Here we look at 13 point defects in crystals that contain oxygen. For each one, the table gives the change in volume per atom, maximum atomic spin moment, distance to the site's neighbours and maximum gap near the Fermi level as calculated with PBE using VASP.

| crystal | crystal structure | defect | change in volume (%) | max. spin moment of an atom (μB) | mean distance to neighbours (Å) | max. gap near the Fermi level (eV) |
|---|---|---|---|---|---|---|
| MgZnCdO3 | P3m1 | Mn-doped, cell of 24 atoms | 0.8 | 4.37 | 2.202 | 0.65 |
| AlInO3 | R32 | W-doped, cell of 40 atoms | −0.4 | 2.03 | 2.133 | 2.25 |
| Zn3BeO4 | Cm | 16.7% Cu | −0.8 | 0.55 | 1.987 | 0.64 |
| Mg2NbAlO6 | R3 | 12.5% Au | 2.2 | 0.47 | 2.306 | 2.16 |
| YTaO4 | P2/c | 6.25% N | 0.5 | 0.42 | 2.005 | 2.64 |
| ZrO2 | C2/m | 8.33% Y | 1.6 | 0.40 | 2.263 | 4.00 |
| SiGeO4 | C2 | P-doped, cell of 36 atoms | 2.3 | 0.38 | 2.292 | 1.56 |
| Si3GeO8 | P-4 | Ga-doped, cell of 24 atoms | 3.0 | 0.36 | 1.843 | 4.14 |
| LaYAl2O6 | Imm2 | Pb-doped, cell of 40 atoms | 6.5 | 0.28 | 2.238 | 1.92 |
| LiSn2BiO6 | R3 | Pb-doped, cell of 40 atoms | −0.2 | 0.20 | 2.323 | 1.94 |
| Ti2GaCuO6 | R3 | Sn-doped, cell of 40 atoms | 2.9 | 0.19 | 2.154 | 0.54 |
| SiO2 | I-42d | Al-doped, +1% biaxial strain in the (001) plane, cell of 24 atoms | 3.2 | 0.14 | 1.741 | 5.43 |
| ScGaCu2O4 | P-3m1 | Hg-doped, cell of 32 atoms | 2.4 | 0.09 | 2.313 | 0.56 |

Next, compare change in volume per atom and maximum atomic spin moment. In this table, a larger change in volume per atom usually goes along with a smaller maximum atomic spin moment. Not every pair follows it. Compare Mg2NbAlO6 with 12.5% Au and Pb-doped LiSn2BiO6: the change in volume per atom of Mg2NbAlO6 with 12.5% Au is 2.2 %, that of Pb-doped LiSn2BiO6 is −0.2 %, but for the maximum atomic spin moment we find 0.47 μB for Mg2NbAlO6 with 12.5% Au and 0.20 μB for Pb-doped LiSn2BiO6, so the maximum atomic spin moment of Mg2NbAlO6 with 12.5% Au is larger.

Likewise, comparing Pb-doped LaYAl2O6 and Hg-doped ScGaCu2O4 shows that the tendency does not always hold. The change in volume per atom is larger for Pb-doped LaYAl2O6 (6.5 %) than for Hg-doped ScGaCu2O4 (2.4 %), but the maximum atomic spin moment is larger for Pb-doped LaYAl2O6 (0.28 μB) than for Hg-doped ScGaCu2O4 (0.09 μB). Looking down the column, Mn-doped MgZnCdO3 has the largest maximum atomic spin moment in the table (4.37 μB), while Hg-doped ScGaCu2O4 has the smallest (0.09 μB).